Crystals of three elements: calculated net spin moments per atom

The entries of the following table give the net spin moments per atom of 10 crystals of three elements, as computed with PBE in GPAW 26.7.0. Before these calculations, the structures were relaxed with a different method, PBEsol. Unlike the other columns, the mean atomic mass does not come from the calculations. It is fixed by the formula of each crystal.

```
crystal	structure	mean atomic mass (u)	net moment per atom (μB)
NaCrS2	R-3m	34.8	0.8
Cr2CuSe4	spinel	69.1	0.7
GaFe2Co3	P4/mmm	59.7	1.6
LiCrS2	P-3m1	30.8	0.8
LaCo2P2	I4/mmm	63.7	0.2
Co7Ag2Sn3	P3m1	82.0	0.7
Li2VSe2	I222	44.6	0.5
Al4Co3Ni	Im-3m	42.9	0.1
Na2MnF4	I4/mmm	25.3	0.0
TaVS4	Cmmm	60.0	0.1
```

Comparing the mean atomic mass with the net spin moment per atom across the table reveals no clear trend. Of the crystals listed, GaFe2Co3 has the largest net spin moment per atom (1.6 μB), while the smallest net spin moment per atom belongs to Na2MnF4 (0.0 μB).